Calculated minimum direct gaps for crystals that contain barium

Using VASP with r2SCAN0, we computed the minimum direct gaps of 10 crystals that contain barium. The table summarizes the results. Structural relaxation was done separately, with r2SCAN. The mean atomic mass column is taken from the formulas rather than computed.

```
crystal    structure  minimum direct gap (eV)  mean atomic mass (u)
BaCaZr2O6     P4/mmm                    6.334                  45.6
BaZr2PbO6       P4mm                    5.851                  62.3
Ba2TiSnO6     P4/mmm                    5.483                  53.7
Ba2HfTiO6     P4/mmm                    4.993                  59.7
Ba2ZrTiO6     P4/mmm                    4.925                  51.0
BaSn2PbO6     P4/mmm                    4.684                  67.8
BaTi2PbO6       P4mm                    4.521                  53.6
BaAsH            R3m                    2.738                  71.1
BaSbH            R3m                    2.498                  86.7
BaScGeF       P4/nmm                    2.253                  68.5
```

- On the whole, entries whose minimum direct gap is larger show a lower mean atomic mass.
- Compare BaZr2PbO6 and Ba2ZrTiO6: BaZr2PbO6 has the larger minimum direct gap, 5.851 eV against 4.925 eV, yet its mean atomic mass of 62.3 u is higher than the 51.0 u found for Ba2ZrTiO6.
- Likewise, the mean atomic mass of Ba2HfTiO6 is higher than that of BaTi2PbO6 (59.7 u against 53.6 u), even though Ba2HfTiO6 has the larger minimum direct gap, 4.993 eV compared with 4.521 eV.
- Of all entries, BaCaZr2O6 has the largest minimum direct gap, at 6.334 eV, and BaScGeF the smallest, at 2.253 eV.